The band gap and lattice parameter a shown in the table for 14 crystals with the rutile structure are not measured but computed, using LDA as implemented in CP2K 2026.2. Unlike the other columns, the mean atomic mass is not computed from the calculations. It is fixed by the formula alone. Band gaps calculated with LDA are usually smaller than the measured ones.

| crystal | band gap (eV) | mean atomic mass (u) | a (Å) |
|---|---|---|---|
| SiO2 | 5.68 | 20.03 | 4.15 |
| GeO2 | 1.98 | 34.88 | 4.37 |
| MgH2 | 2.85 | 8.77 | 4.41 |
| VO2 | 0.00 | 27.65 | 4.50 |
| TiO2 | 1.78 | 26.62 | 4.54 |
| MgF2 | 6.73 | 20.77 | 4.58 |
| ZnF2 | 3.31 | 34.46 | 4.64 |
| VF2 | 0.45 | 29.65 | 4.65 |
| SnO2 | 1.08 | 50.24 | 4.70 |
| ZrO2 | 3.51 | 41.07 | 4.81 |
| Ti2N | 0.00 | 36.58 | 4.87 |
| CaF2 | 6.67 | 26.02 | 5.08 |
| SnS2 | 0.00 | 60.94 | 6.02 |
| SnSe2 | 0.00 | 92.22 | 6.39 |

Crystals with a larger lattice parameter a tend to have a higher mean atomic mass as well, although this is a tendency rather than a strict rule. CaF2 and GeO2 run against this tendency. CaF2 has the larger lattice parameter a (5.08 Å against 4.37 Å), while its mean atomic mass of 26.02 u is lower than the 34.88 u of GeO2. The two ends of the table in lattice parameter a are SnSe2, with 6.39 Å, and SiO2, with 4.15 Å, the former having the largest lattice parameter a and the latter the smallest lattice parameter a.